The band gap and effective hole mass below were calculated for 14 crystals that contain lithium with PBE, using CP2K 2026.2. Relaxation of the structures was done earlier with PBEsol, not with the method used here. The PBE band gaps should be read as underestimates, since they are usually smaller than measured.

| crystal | band gap (eV) | hole mass (mₑ) |
|---|---|---|
| Li4TeO5 (P-1) | 2.7 | 2.460 |
| NaLiIn2Se4 (I-4) | 1.6 | 0.490 |
| Li2Ta2PbO7 (I4/mmm) | 2.3 | 0.973 |
| NaLiH4N2 (Fdd2) | 2.3 | 1.207 |
| LiGaSeS (I2_12_12_1) | 2.5 | 0.494 |
| Li2NbBiO6 (R-3) | 1.5 | 2.224 |
| Li2NbVO6 (R3) | 2.6 | 2.354 |
| Li2VBiO6 (R3) | 1.2 | 2.052 |
| Li4TaNb2BiO12 (R3) | 2.0 | 2.465 |
| LiTaO3 (R-3c) | 3.3 | 1.780 |
| KLiTa2O6 (R32) | 2.6 | 2.206 |
| Na5Li3F8 (I4/mmm) | 6.9 | 2.424 |
| Li2TaNbO6 (P4/m) | 2.1 | 1.718 |
| SrLi2Ta2O7 (I4/mmm) | 2.2 | 1.498 |

- The effective hole mass says little about the band gap in this set of crystals.
- Similar effective hole mass does not mean similar band gap: Li4TeO5 and Na5Li3F8 have 2.460 mₑ and 2.424 mₑ, but 2.7 eV and 6.9 eV.
- The effective hole mass ranges from 0.490 mₑ for NaLiIn2Se4 to 2.465 mₑ for Li4TaNb2BiO12.